A table of effective hole mass and refractive index for crystals of space group I-4

The table below lists the effective hole mass and refractive index of 8 crystals of space group I-4, all calculated with r2SCAN+D4 in the unnamed code.

```
crystal	hole mass (mₑ)	long-wavelength refractive index
Zn2GaPN4	1.0	2.3
MgZnGaAgS4	0.7	2.3
AlAgSiS4	1.4	2.2
AlGaTe5	0.5	3.4
AlAgSiTe4	0.3	2.9
LiH2N	4.1	1.6
MgZnAlCuTe4	0.4	2.7
MgAlGaSe4	0.7	2.3
```

The refractive index is highest for AlGaTe5 (3.4) and lowest for LiH2N (1.6). If you sort the table by effective hole mass, you will find that a larger effective hole mass generally means a lower refractive index. One exception is worth pointing out: AlGaTe5 has a larger effective hole mass than AlAgSiTe4 (0.5 mₑ against 0.3 mₑ), but its refractive index is higher, 3.4 compared with 2.9. Averaged over the 3 crystals that contain tellurium, the refractive index is 3.0. For the remaining crystals the average is 2.1.